# Table of ionisation energy and mean nearest-neighbour distance for sheets that contain tungsten

Below are the ionisation energy and mean nearest-neighbour distance of 6 sheets that contain tungsten. All values were calculated with rev-vdW-DF2 using VASP.

<table>
<tr><th>crystal</th><th>form</th><th>ionisation energy (eV)</th><th>mean nearest-neighbour distance (Å)</th></tr>
<tr><td>WS2</td><td>4 layers</td><td>5.4</td><td>2.4160</td></tr>
<tr><td>WO2F2</td><td>2 layers</td><td>9.0</td><td>1.8217</td></tr>
<tr><td>WTe2</td><td>2 layers</td><td>4.9</td><td>2.7350</td></tr>
<tr><td>WSeS</td><td>2 layers</td><td>4.8</td><td>2.4554</td></tr>
<tr><td>Cu2WS4</td><td>4 layers</td><td>5.9</td><td>2.2665</td></tr>
<tr><td>WSe2</td><td>parallel, Se over Se</td><td>5.3</td><td>2.5445</td></tr>
</table>

Of all entries, WTe2 has the largest mean nearest-neighbour distance, at 2.7350 Å, and WO2F2 the smallest, at 1.8217 Å. In most cases, the crystals whose ionisation energy is higher have a smaller mean nearest-neighbour distance. Compared with WSeS, WTe2 has the higher ionisation energy (4.9 eV against 4.8 eV), yet its mean nearest-neighbour distance, at 2.7350 Å against 2.4554 Å, is larger.